## Crystals that contain magnesium, calculated mean nearest-neighbour distance, isotopically pure lattice thermal conductivity at 300 K and minimum optical phonon frequency

For 6 crystals that contain magnesium we have calculated the mean nearest-neighbour distance, isotopically pure lattice thermal conductivity at 300 K and minimum optical phonon frequency with PBEsol, and the runs were done in the unnamed plane-wave code. The results are tabulated below.

| crystal | structure | mean nearest-neighbour distance (Å) | lattice thermal conductivity at 300 K, single isotopes (W/(m K)) | min. optical phonon at Γ (cm⁻¹) |
|---|---|---|---|---|
| Mg3ZnGe2O8 | R-3m | 1.87 | 17.3 | 139 |
| MgZnO2 | Pmc2_1 | 1.97 | 31.3 | 96 |
| MgZnS2 | Pmc2_1 | 2.35 | 13.3 | 63 |
| MgZn3S4 | P3m1 | 2.33 | 18.8 | 51 |
| MgAg2SnTe4 | I-42m | 2.75 | 1.3 | 29 |
| MgCdTe2 | Pmc2_1 | 2.79 | 3.9 | 27 |

The largest mean nearest-neighbour distance in the table belongs to MgCdTe2 (2.79 Å), and the smallest to Mg3ZnGe2O8 (1.87 Å). Minimum optical phonon frequency and mean nearest-neighbour distance broadly run against each other here: a higher minimum optical phonon frequency usually comes with a smaller mean nearest-neighbour distance. It does not hold for MgZnS2 against MgZn3S4: minimum optical phonon frequency 63 cm⁻¹ against 51 cm⁻¹, but mean nearest-neighbour distance 2.35 Å against 2.33 Å, so the mean nearest-neighbour distance of MgZnS2 is larger.